The following table gives calculated values for the density, Young's modulus and Poisson's ratio of 6 crystals of space group P2/m that contain selenium. The calculations were carried out in SevenNet 0.13.0 with SevenNet-0+D3(BJ). The mean atomic mass is included for comparison. It is fixed by the formula and is not a computed result.

| crystal | mean atomic mass (u) | density (g/cm³) | Young's modulus (GPa) | Poisson's ratio |
|---|---|---|---|---|
| Bi4Te4SeS | 145.74 | 7.78 | 32.5 | 0.3663 |
| BiSbTeSe2 | 123.26 | 7.08 | 38.5 | 0.3547 |
| ZrPtSe4 | 100.36 | 7.58 | 40.1 | 0.3895 |
| ZrHfSe4 | 97.60 | 6.70 | 48.6 | 0.2716 |
| HfSnSe2S2 | 86.54 | 6.24 | 43.3 | 0.2870 |
| In4Se3S3 | 79.24 | 5.49 | 31.2 | 0.3670 |

- In most cases, a crystal whose Young's modulus is higher has a Poisson's ratio that is lower.
- The trend does not hold for ZrPtSe4 and Bi4Te4SeS. Although the Young's modulus of ZrPtSe4 is higher (40.1 GPa compared with 32.5 GPa), its Poisson's ratio of 0.3895 is higher than the 0.3663 of Bi4Te4SeS.
- Averaged over the 3 crystals that contain sulfur, the Young's modulus comes to 35.7 GPa, compared with 42.4 GPa for the others.
- Of the crystals in the table, ZrHfSe4 has the highest Young's modulus, 48.6 GPa, and In4Se3S3 has the lowest, 31.2 GPa.